## Table of density and lattice parameter a for crystals of space group P3_121

The following table holds results for 8 crystals of space group P3_121, namely their density and lattice parameter a. These were computed with MACE-MPA-0+D3(BJ) in MACE 0.3.16. Unlike the other columns, the mean atomic mass needs no calculation, since it is fixed by the formula alone.

```
crystal	mean atomic mass (u)	density (g/cm³)	a (Å)
TiO2	27	2.369	5.596
CO2	15	3.344	4.051
GaPO4	27	3.501	4.927
AlNO4	17	2.897	4.461
B2Se3	52	4.026	5.729
ZrO2	41	2.671	6.174
AlAsO4	28	3.292	5.056
BeF2	16	2.215	4.798
```

Looking at the lattice parameter a column, ZrO2 comes out on top with 6.174 Å and CO2 at the bottom with 4.051 Å. In this table, a larger lattice parameter a mostly goes along with a higher mean atomic mass. One exception is TiO2 compared with AlAsO4: its lattice parameter a is larger, 5.596 Å against 5.056 Å, but its mean atomic mass of 27 u is lower than the 28 u of AlAsO4.